FLEUR calculations with LDA provided the minimum direct gaps of the 8 crystals of space group Fd-3m in the table. Structural relaxation preceded these calculations and was performed with r2SCAN. The mean atomic mass given in the table derives from the formula alone.

| crystal | minimum direct gap (eV) | mean atomic mass (u) |
|---|---|---|
| Lu2Si2O7 | 5.150 | 47.1 |
| Si3N4 | 3.321 | 20.0 |
| La2Ti2O7 | 2.816 | 44.1 |
| Sc2Ti2O7 | 2.294 | 27.1 |
| SnO2 | 1.883 | 50.2 |
| SnS2 | 1.092 | 60.9 |
| Sn3N4 | 0.472 | 58.9 |
| HfS2 | 0.445 | 80.9 |

- The table shows a tendency for the minimum direct gap and the mean atomic mass to vary in opposite directions.
- Lu2Si2O7 and Sc2Ti2O7 are one exception. Lu2Si2O7 has the larger minimum direct gap of the two, 5.150 eV compared with 2.294 eV, while its mean atomic mass, 47.1 u, is higher than that of Sc2Ti2O7, 27.1 u.
- The largest and smallest values of the minimum direct gap are those of Lu2Si2O7 (5.150 eV) and HfS2 (0.445 eV).